**Net spin moments per atom of crystals of three elements**

For 9 crystals of three elements, the net spin moments per atom were calculated with PBEsol+U in Quantum ESPRESSO 7.5, and the results are collected below. The calculations use crystal structures that had already been relaxed with another method, r2SCAN. Only the mean atomic mass is not a calculated result. It is obtained from the formula.

\begin{tabular}{lrr}
\hline
crystal & net moment per atom (μB) & mean atomic mass (u) \\
\hline
MnCdTe2 (R3m) & 1.2 & 105.64 \\
Cs2MnTe2 (Ibam) & 1.0 & 115.19 \\
MnWO4 (P2/c) & 0.8 & 50.46 \\
Rb2MnF6 (Fm-3m) & 0.3 & 37.76 \\
Ta2NiO6 (P4\_2/mnm) & 0.2 & 57.40 \\
Na2CuF4 (P2\_1/c) & 0.1 & 26.50 \\
Ta2CuO6 (P4\_2/mnm) & 0.1 & 57.94 \\
Rb2VF6 (Fm-3m) & 0.1 & 37.32 \\
FeBO3 (R-3c) & 0.0 & 22.93 \\
\hline
\end{tabular}

The largest net spin moment per atom belongs to MnCdTe2 (1.2 μB) and the smallest to FeBO3 (0.0 μB). Crystals with a larger net spin moment per atom tend to have a higher mean atomic mass as well. Not every pair fits, however. Compared with Ta2CuO6, Rb2MnF6 has the larger net spin moment per atom, 0.3 μB against 0.1 μB, and still its mean atomic mass of 37.76 u is lower than the 57.94 u of Ta2CuO6. Among the crystals, 4 contain manganese. Their net spin moment per atom averages 0.8 μB, while that of the others averages 0.1 μB.